# Calculated band gap and formation energy of crystals of space group R3m that contain chlorine

The table lists the band gap and formation energy of 9 crystals of space group R3m that contain chlorine, calculated with PBEsol in SIESTA 5.4.2. Unlike the other columns, the mean atomic mass is not calculated but taken from the formula.

| crystal | band gap (eV) | formation energy (eV/atom) | mean atomic mass (u) |
|---|---|---|---|
| Pb2ClF3 | 3.79 | -2.10 | 84 |
| SrCaNCl | 2.12 | -1.80 | 44 |
| RbLaAsCl | 1.76 | -1.59 | 84 |
| LaTlAsCl | 1.68 | -1.31 | 113 |
| CsLaAsCl | 1.59 | -1.63 | 96 |
| BaHfCCl | 0.00 | -1.04 | 91 |
| Y2Ni3SbCl | 0.00 | -0.56 | 73 |
| NiAgPCl | 0.00 | -0.26 | 58 |
| CuRh2N2Cl2 | 0.00 | -0.02 | 53 |

The values of formation energy span from -0.02 eV/atom for CuRh2N2Cl2 down to -2.10 eV/atom for Pb2ClF3. In general, the band gap is smaller where the formation energy is higher. Compared with CsLaAsCl, RbLaAsCl goes against the tendency. Its formation energy is higher (-1.59 eV/atom against -1.63 eV/atom), but its band gap is larger (1.76 eV against 1.59 eV).